### Formation energy, volume per atom and density for a set of crystals that contain hafnium

This table gives calculated values of formation energy, volume per atom and density for 19 crystals that contain hafnium. The calculations were done with PBEsol in Quantum ESPRESSO 7.5. The mean atomic mass is fixed by the formula alone, so it does not depend on the calculations.

<table>
<tr><th>crystal</th><th>structure</th><th>formation energy (eV/atom)</th><th>volume per atom (Å³)</th><th>mean atomic mass (u)</th><th>density (g/cm³)</th></tr>
<tr><td>HfSi3O8</td><td>Immm</td><td>-2.85</td><td>9.1</td><td>33</td><td>5.97</td></tr>
<tr><td>MgHf2ZnAl8N12</td><td>Cm</td><td>-1.37</td><td>11.4</td><td>35</td><td>5.04</td></tr>
<tr><td>HfTi2VO8</td><td>Imm2</td><td>-3.02</td><td>10.7</td><td>38</td><td>5.86</td></tr>
<tr><td>HfBN2Cl</td><td>I-4m2</td><td>-1.27</td><td>13.3</td><td>51</td><td>6.29</td></tr>
<tr><td>Zr6HfRuN8</td><td>P2/m</td><td>-1.66</td><td>11.5</td><td>59</td><td>8.51</td></tr>
<tr><td>CaHfN2</td><td>P4/nmm</td><td>-1.53</td><td>15.6</td><td>62</td><td>6.58</td></tr>
<tr><td>La4ZrHf2O12</td><td>R-3</td><td>-3.59</td><td>13.5</td><td>63</td><td>7.76</td></tr>
<tr><td>HfNb2CN2</td><td>I4/mmm</td><td>-1.19</td><td>11.0</td><td>67</td><td>10.15</td></tr>
<tr><td>BaSrHf2O6</td><td>Fm-3m</td><td>-3.46</td><td>14.1</td><td>68</td><td>7.96</td></tr>
<tr><td>Hf2TiVSi4</td><td>Pmmm</td><td>-0.47</td><td>15.2</td><td>71</td><td>7.75</td></tr>
<tr><td>Hf2ZnHgO6</td><td>R32</td><td>-2.47</td><td>12.3</td><td>72</td><td>9.69</td></tr>
<tr><td>HfNbCN</td><td>P-6m2</td><td>-0.99</td><td>13.2</td><td>74</td><td>9.33</td></tr>
<tr><td>BaHfAg2O4</td><td>C2/m</td><td>-2.02</td><td>17.5</td><td>74</td><td>7.08</td></tr>
<tr><td>ZrHfCo4SiGe3</td><td>Amm2</td><td>-0.59</td><td>13.8</td><td>75</td><td>9.05</td></tr>
<tr><td>ZrHf7N8</td><td>P-6m2</td><td>-1.93</td><td>11.4</td><td>91</td><td>13.19</td></tr>
<tr><td>HfTaC2</td><td>P-6m2</td><td>-0.59</td><td>13.6</td><td>96</td><td>11.72</td></tr>
<tr><td>HfAs</td><td>P6_3/mmc</td><td>-1.06</td><td>19.3</td><td>127</td><td>10.88</td></tr>
<tr><td>LaHfCoAu</td><td>Amm2</td><td>-0.27</td><td>20.3</td><td>143</td><td>11.74</td></tr>
<tr><td>HfNiPb</td><td>half-Heusler</td><td>-0.37</td><td>19.2</td><td>148</td><td>12.80</td></tr>
</table>

The density ranges from 5.04 g/cm³ for MgHf2ZnAl8N12 up to 13.19 g/cm³ for ZrHf7N8. In most cases, a crystal whose mean atomic mass is higher also has a higher density. Compare BaHfAg2O4 with HfNb2CN2. Although BaHfAg2O4 has the higher mean atomic mass of the two (74 u and 67 u), its density of 7.08 g/cm³ is lower than the 10.15 g/cm³ of HfNb2CN2. BaHfAg2O4 is the less dense of the two even though its atoms are heavier. The reason is that they take up more room: a volume per atom of 17.5 Å³ against 11.0 Å³ for HfNb2CN2. Since density is mean atomic mass over volume per atom, the extra room outweighs the extra mass. Whether every one of these crystals can be made is not something these calculations reveal, and some exist only on paper.